## Crystals of space group C2/m that contain oxygen and their calculated band gaps

Listed below are the calculated band gaps of 7 crystals of space group C2/m that contain oxygen. The calculations were done with LDA (VWN) in FLEUR MaX-R8.1. The geometries entering these calculations come from a prior relaxation with PBE. The column with the mean atomic mass contains no calculated values. These follow from the formula of each crystal.

```
crystal,band gap (eV),mean atomic mass (u)
HfNbW2O8,0.00,63.9
HfNbIr2O8,0.00,65.3
ZrRuPb2O6,0.00,70.3
InCu7O4,0.53,52.0
SiSn3O8,0.92,42.7
HfSn3O8,1.55,55.2
Li3Al2GaO6,4.89,20.0
```

In most cases, a higher mean atomic mass goes together with a smaller band gap. A comparison of HfSn3O8 with InCu7O4 runs against this tendency: HfSn3O8 has a higher mean atomic mass (55.2 u against 52.0 u), and yet its band gap, 1.55 eV, is larger than the 0.53 eV of InCu7O4.